Calculated Fermi velocity, degree of spin polarisation near the Fermi level and net spin moment per atom for crystals of two elements

Using FLEUR MaX-R8.1 and PBE, the Fermi velocity, degree of spin polarisation near the Fermi level and net spin moment per atom were calculated for 13 crystals of two elements. The results are tabulated below. Structural relaxation was carried out beforehand with LDA, and the resulting structures were used without further change.

| crystal | mean Fermi velocity (×10⁵ m/s) | degree of spin polarisation (%) | net moment per atom (μB) |
|---|---|---|---|
| VO2 (fluorite) | 1.50 | 100.00 | 0.3 |
| Ce3In (Cu3Au type) | 1.40 | 31.74 | 0.5 |
| Ni3Pd (Pmm2) | 1.80 | 82.11 | 0.6 |
| NiO (zinc blende) | 2.72 | 40.34 | 0.8 |
| MnPt3 (Cu3Au type) | 4.19 | 30.52 | 1.0 |
| Co2Pd (CdI2 type) | 3.97 | 58.77 | 1.2 |
| ErAs (rock salt) | 0.41 | 95.81 | 1.4 |
| FeRu (Cmmm) | 3.88 | 2.70 | 1.5 |
| MnFe (CsCl type) | 3.23 | 56.88 | 1.5 |
| FePt (CsCl type) | 3.39 | 80.09 | 1.7 |
| FeNi (CsCl type) | 2.67 | 78.67 | 1.7 |
| TbAs (rock salt) | 0.36 | 97.17 | 3.0 |
| SmTe (NiAs type) | 0.30 | 99.09 | 3.0 |

Among the crystals listed, VO2 has the highest degree of spin polarisation near the Fermi level, at 100.00 %, while FeRu has the lowest, at 2.70 %. The Fermi velocities and degrees of spin polarisation near the Fermi level broadly run against each other: where the Fermi velocity is higher, the degree of spin polarisation near the Fermi level is mostly lower. The trend does not hold for FePt and Ce3In. Although the Fermi velocity of FePt is higher (3.39 ×10⁵ m/s compared with 1.40 ×10⁵ m/s), its degree of spin polarisation near the Fermi level of 80.09 % is higher than the 31.74 % of Ce3In.